### Crystals of space group P6_3mc compared by lattice parameter a, elastic constant C33 and Young's modulus

We calculated the lattice parameter a, elastic constant C33 and Young's modulus of 15 crystals of space group P6_3mc with PBE+D3(BJ) in VASP 6.6.1, and the table summarizes the results.

\begin{tabular}{lrrr}
\hline
crystal & a (Å) & C33 (GPa) & Young's modulus (GPa) \\
\hline
YTeCl & 4.23 & 16 & 29.37 \\
TiTeS & 3.49 & 50 & 36.39 \\
HfTeS & 3.66 & 41 & 40.02 \\
Ga2TeSe & 3.93 & 38 & 42.67 \\
LaTeCl & 4.75 & 66 & 45.15 \\
Al2SeS & 3.64 & 38 & 48.86 \\
Ga2SeS & 3.68 & 38 & 50.19 \\
GeSeS & 3.51 & 34 & 54.70 \\
HfSe2 & 3.72 & 43 & 54.74 \\
NbTeSe & 3.52 & 75 & 58.71 \\
NbSeS & 3.36 & 66 & 59.86 \\
TaSeS & 3.36 & 66 & 72.25 \\
MoSeS & 3.21 & 68 & 106.63 \\
MoTeS & 3.32 & 80 & 108.35 \\
HfO2 & 3.24 & 31 & 130.36 \\
\hline
\end{tabular}

Looking at the Young's modulus column, the largest value is 130.36 GPa for HfO2 and the smallest is 29.37 GPa for YTeCl. Crystals with a larger lattice parameter a mostly have a lower Young's modulus, though this is a tendency and not a strict rule.

Compare HfSe2 with TiTeS. Although HfSe2 has the larger lattice parameter a (3.72 Å versus 3.49 Å), its Young's modulus of 54.74 GPa is higher than the 36.39 GPa of TiTeS. Compare NbSeS and MoTeS. Their lattice parameters a are almost equal, 3.36 Å and 3.32 Å, while the Young's modulus is 59.86 GPa for NbSeS and 108.35 GPa for MoTeS.